We calculated the defect formation energy, outward shift of the neighbours and maximum shift of a host atom of 11 lanthanum vacancies with PET-OMat-S in UPET. The table collects the results.

| crystal | crystal structure | defect | defect formation energy (eV) | mean outward shift of neighbours (Å) | max. shift of a host atom (Å) |
|---|---|---|---|---|---|
| KLaC4 | C2 | La vacancy, cell of 23 atoms | 5.04 | 0.044 | 1.3 |
| LaMgNi4 | F-43m | La vacancy, cell of 23 atoms | 2.56 | −0.179 | 0.8 |
| LaZn3Si2 | P6/mmm | La vacancy, cell of 35 atoms | 3.24 | −0.036 | 0.5 |
| La2Ni2Sn | P4/mbm | La vacancy, cell of 29 atoms | 3.13 | −0.099 | 0.2 |
| LaGaO3 | R-3c | La vacancy, cell of 29 atoms | 12.13 | 0.219 | 0.2 |
| La2MgNi2 | P4/mbm | La vacancy, cell of 29 atoms | 3.00 | 0.090 | 0.2 |
| LaIn2N3 | P-3m1 | La vacancy, cell of 23 atoms | 6.38 | 0.134 | 0.1 |
| KLaTi2O6 | P4/mmm | La vacancy, cell of 39 atoms | 12.13 | 0.094 | 0.1 |
| LaAl2Ge2 | P-3m1 | La vacancy, −1.5% biaxial strain in the (0001) plane, cell of 44 atoms | 2.73 | −0.080 | 0.1 |
| LaMnSi2 | Cmcm | La vacancy, cell of 31 atoms | 3.98 | −0.025 | 0.1 |
| LaCu2Ge2 | I4/mmm | La vacancy, cell of 24 atoms | 4.15 | −0.005 | 0.0 |

Of all entries, the La vacancy in LaGaO3 has the largest outward shift of the neighbours and the La vacancy in LaMgNi4 the smallest outward shift of the neighbours, with 0.219 Å and −0.179 Å. Crystals with a larger outward shift of the neighbours tend to have a higher defect formation energy. Against this tendency, the La vacancy in La2MgNi2 has a larger outward shift of the neighbours than the La vacancy in LaMnSi2 (0.090 Å and −0.025 Å) and still a lower defect formation energy (3.00 eV and 3.98 eV). The mean outward shift of the neighbours is −0.063 Å for the 3 crystals that contain nickel and 0.043 Å for the others.

Only neutral defects are treated, and atoms are exchanged with the pure elements.